## Crystals that contain tellurium: formation energy and density

Using VASP with PBE, the formation energy and density were calculated for 10 crystals that contain tellurium, and the results are collected below. The values of mean atomic mass derive from the composition, not from the calculations.

```
crystal     structure  formation energy (eV/atom)  mean atomic mass (u)  density (g/cm³)
Ti3P2Te3        P-62m                       -0.33                  73.5              6.1
Mg6Te3Se2S      P-62m                       -1.00                  59.9              4.3
CsLuTeSe         Pmm2                       -1.26                 128.6              4.5
Ga7Te10           R32                       -0.33                 103.8              5.1
HfTiTe4         P-4m2                       -0.40                 122.8              7.1
Zn6TeSO4           Cm                       -1.07                  51.3              5.5
NiPdTeS          P3m1                       -0.19                  81.2              7.6
Cd2TeS         P4/mmm                       -0.30                  96.1              6.4
Zn7Te6Se         R-3m                       -0.19                  93.0              6.6
ZnPb2Te3       I4/mmm                       -0.27                 143.8              7.4
```

The density ranges from 4.3 g/cm³ for Mg6Te3Se2S to 7.6 g/cm³ for NiPdTeS. Crystals with a higher density tend to have a higher formation energy as well. HfTiTe4 and Cd2TeS run against this tendency. The density of HfTiTe4 is higher (7.1 g/cm³ against 6.4 g/cm³), yet its formation energy is lower (-0.40 eV/atom against -0.30 eV/atom). A mean density of 5.1 g/cm³ is found for the 3 entries that contain selenium, as against 6.5 g/cm³ for the others.